Table of crystals that contain mercury with shear modulus and bulk modulus

Below are shear modulus and bulk modulus for 14 crystals that contain mercury. All numbers come from our own Stillinger-Weber calculations in LAMMPS.

```
crystal,structure,shear modulus (GPa),bulk modulus (GPa)
CdHg2Te3,Cm,16,42.41
Zn3HgTe2Se2,Cm,26,65.80
ZnCd8Hg3Se10S2,P1,29,55.50
Cd3Hg3Te3Se2S,Cm,20,48.26
CdHgS2,P-4m2,32,64.67
Zn3HgTe4,P3m1,19,49.49
CdHg3Te2Se2,Pm,18,46.65
Hg5Te4Se,I-4m2,15,43.97
Hg3SeS2,Cc,22,62.31
Cd5HgSe3S3,Cm,33,57.56
Cd3Hg2Te5,R3m,18,42.48
ZnCd6Hg3Te8Se2,C2,20,45.51
Cd3HgS4,P-43m,37,62.85
CdHg3Se2S2,P3m1,24,59.41
```

Among these crystals, Cd3HgS4 shows the highest shear modulus (37 GPa), while Hg5Te4Se shows the lowest (15 GPa). We see a general tendency for a higher bulk modulus to go with a higher shear modulus. Zn3HgTe2Se2 and Cd5HgSe3S3 do not fit the tendency. With the higher bulk modulus (65.80 GPa against 57.56 GPa), Zn3HgTe2Se2 still has the lower shear modulus (26 GPa against 33 GPa).